The table below lists the band gap and formation energy of 9 crystals that contain oxygen, calculated with PBEsol in GPAW.

```
crystal                band gap (eV)  formation energy (eV/atom)
ScBi3S2O4 (Amm2)                1.48                       -1.49
Ca6ZrO8 (Fm-3m)                 4.02                       -3.14
HfO2 (C2/m)                     4.90                       -3.46
Mg2As2O7 (C2/m)                 3.25                       -1.87
FePb2TeO6 (Fm-3m)               0.00                       -1.12
Hf2ZnHgO6 (R3)                  1.71                       -2.38
Hf4Si2GeSnO16 (P-4m2)           3.70                       -2.84
NbSeO (Cmmm)                    0.00                       -1.55
BaSrTa2O6 (Amm2)                0.00                       -2.78
```

There is a general tendency for the band gap to be smaller in crystals whose formation energy is higher, with some departures. Compare ScBi3S2O4 with BaSrTa2O6. The formation energy is -1.49 eV/atom for ScBi3S2O4 and -2.78 eV/atom for BaSrTa2O6, so it is higher for ScBi3S2O4, yet the band gap of ScBi3S2O4, 1.48 eV, is larger than the 0.00 eV of BaSrTa2O6.